## Table of bulk modulus and Debye temperature for crystals that contain tellurium

The table lists the bulk modulus and Debye temperature of 16 crystals that contain tellurium, as calculated with SevenNet-0 in SevenNet 0.13.0.

```
crystal             bulk modulus (GPa)  elastic Debye temperature (K)
Bi4TeSeO4 (Cmmm)                 70.44                            220
Mn2TeS (C2/m)                    46.13                            229
Sr2TeO5 (C2/c)                   88.75                            398
Cd3TeSeS (P3m1)                  40.88                            161
Zr6TiTe2 (P-62m)                 86.23                            229
Li2Ga2TeO3 (C2)                  45.17                            262
MgCoTe4 (P2_1/c)                 55.27                            190
Ge6TeSe5 (Cm)                    28.47                            166
Mg3Zn2CdTe6 (Pm)                 36.21                            168
Cd3Pb3Te3Se2S (Cm)               45.30                            155
Sn4Te3SeS4 (Cm)                  25.09                            153
Zn2AlCuTe4 (Aem2)                47.02                            193
ThGeTe (I4/mmm)                  72.71                            198
TiSn3Te8 (R-3m)                  11.63                             77
MgGa2Te4 (I-4)                   21.85                            151
Zn5Te4Se (R3m)                   44.77                            192
```

A general tendency is observed for the bulk modulus and the Debye temperature to rise together. The tendency is not followed by MgCoTe4 and Li2Ga2TeO3. Although the bulk modulus of MgCoTe4 is higher (55.27 GPa against 45.17 GPa), its Debye temperature is lower than that of Li2Ga2TeO3 (190 K against 262 K). With 398 K, the Debye temperature of Sr2TeO5 is the highest in the table. That of TiSn3Te8, 77 K, is the lowest.